Data set: band gap, density and formation energy of crystals of space group Imm2 that contain oxygen

This data set lists the band gap, density and formation energy of 13 crystals of space group Imm2 that contain oxygen, all calculated with LDA in VASP 6.6.1.

```
crystal	band gap (eV)	density (g/cm³)	formation energy (eV/atom)
CsLuCuO3	0.00	8.07	-1.9155
BaSrPb2O6	0.45	8.23	-2.0960
SrCaRu2O6	0.00	6.29	-2.2129
ReWMo2O12	0.00	5.82	-2.2462
SrCaCuO3	0.00	5.16	-2.4965
TiV2RuO8	0.00	5.37	-2.6135
HfTiV2O8	0.00	6.15	-3.1767
Ba2SrCaTi4O12	1.92	5.49	-3.5443
SrCaTi2O6	2.17	4.76	-3.5870
SrCaZr2O6	3.69	5.18	-3.7056
BaSrZr2O6	3.52	6.03	-3.7139
LaYAl2O6	4.07	6.14	-3.7712
SrCaHf2O6	4.05	7.58	-3.8061
```

The band gap increases throughout the series SrCaTi2O6 2.17 eV, SrCaZr2O6 3.69 eV, SrCaHf2O6 4.05 eV, in which only one element changes, going down its group. Looking at the band gap and the formation energy side by side, one tends to fall as the other rises: a larger band gap mostly comes with a lower formation energy. One departure from this trend is BaSrPb2O6: its band gap of 0.45 eV is larger than that of TiV2RuO8 (0.00 eV), yet its formation energy, -2.0960 eV/atom, is higher than the -2.6135 eV/atom of TiV2RuO8.

The band gaps in this data set were calculated with LDA, which usually gives values smaller than those measured.